Table of substitution energy and change in volume per atom for point defects in crystals that contain magnesium

Listed below are 15 point defects in crystals that contain magnesium with their substitution energy and change in volume per atom. The values were calculated in MACE at the MACE-MPA-0 level.

```
crystal,crystal structure,defect,substitution energy (eV),change in volume (%)
Li4Mg3Cd,R-3m,"In-doped, cell of 32 atoms",-0.71,-1.1
MgPtO2,R-3m,"Li-doped, cell of 28 atoms",-0.64,0.2
MgSe,wurtzite,"S-doped, cell of 36 atoms",-0.25,-0.7
MgSe2,Pa-3,"Br-doped, cell of 24 atoms",-0.22,1.1
Mg5Al3,Amm2,"Zn-doped, cell of 64 atoms",-0.09,-0.1
CaMgC2N4,C2/m,"Sr-doped, cell of 32 atoms",0.40,2.1
MgZn2S3,P3m1,"Se-doped, cell of 48 atoms",0.52,0.7
MgHgSe2,P6_3mc,"Te-doped, cell of 32 atoms",0.54,1.5
Mg2ZnCdSe4,I-42m,"I-doped, cell of 32 atoms",0.88,1.5
MgZn3TeS3,P3m1,"Sb-doped, cell of 32 atoms",1.25,-0.4
Mg2SeS,R3m,"In-doped, cell of 28 atoms",2.17,-0.1
MgZn5O6,P3m1,"Ag-doped, cell of 36 atoms",3.24,1.5
Mg3Zn5O8,Imm2,"Cd-doped, cell of 32 atoms",3.44,2.3
Mg2SiO4,spinel,"Sb-doped, cell of 56 atoms",6.10,2.8
MgZn2O3,P-3m1,"Sb-doped, +3% biaxial strain in the (0001) plane, cell of 24 atoms",6.31,3.6
```

The highest substitution energy in the table, 6.31 eV, was found for Sb-doped MgZn2O3. The lowest, −0.71 eV, was found for In-doped Li4Mg3Cd. In most cases, a higher substitution energy went with a larger change in volume per atom. Sb-doped MgZn3TeS3 and Br-doped MgSe2 went against this. With a substitution energy of 1.25 eV, Sb-doped MgZn3TeS3 exceeded Br-doped MgSe2, at −0.22 eV, yet the change in volume per atom of Sb-doped MgZn3TeS3 was −0.4 % and thus smaller than the 1.1 % of Br-doped MgSe2. Splitting the table into the 5 crystals that contain oxygen and the rest gave mean substitution energies of 3.69 eV and 0.45 eV.

Defect energies were for neutral defects, with atoms exchanged with the pure elements.